Table of net spin moments per atom for crystals of space group F-43m

We look at 12 crystals of space group F-43m in this table. The net spin moments per atom were calculated with HSE06, using VASP. The structures used here come from an earlier relaxation with PBE. No calculation is behind the mean atomic mass. You can read it off the formula.

```
crystal	mean atomic mass (u)	net moment per atom (μB)
LiTiPbH6	30	0.046
CaLiTiH6	11	0.111
BaLiTiH6	22	0.111
SrLiTiH6	16	0.111
V4GeS8	41	0.355
V4AlS8	37	0.385
V4GaS8	41	0.385
BaSrDyTaO6	66	0.500
V4AlTe8	96	0.538
BaSrTbTaO6	66	0.600
Cr4InCuS8	46	0.857
Mn4AlCuSe8	67	1.143
```

In most cases a larger net spin moment per atom goes with a higher mean atomic mass. The tendency does not always hold. For CaLiTiH6 the net spin moment per atom is 0.111 μB, for LiTiPbH6 it is 0.046 μB. The mean atomic mass of CaLiTiH6 is 11 u, which is lower than the 30 u of LiTiPbH6. The mean net spin moment per atom is 0.095 μB for the 4 crystals that contain hydrogen. It is 0.595 μB for all the others.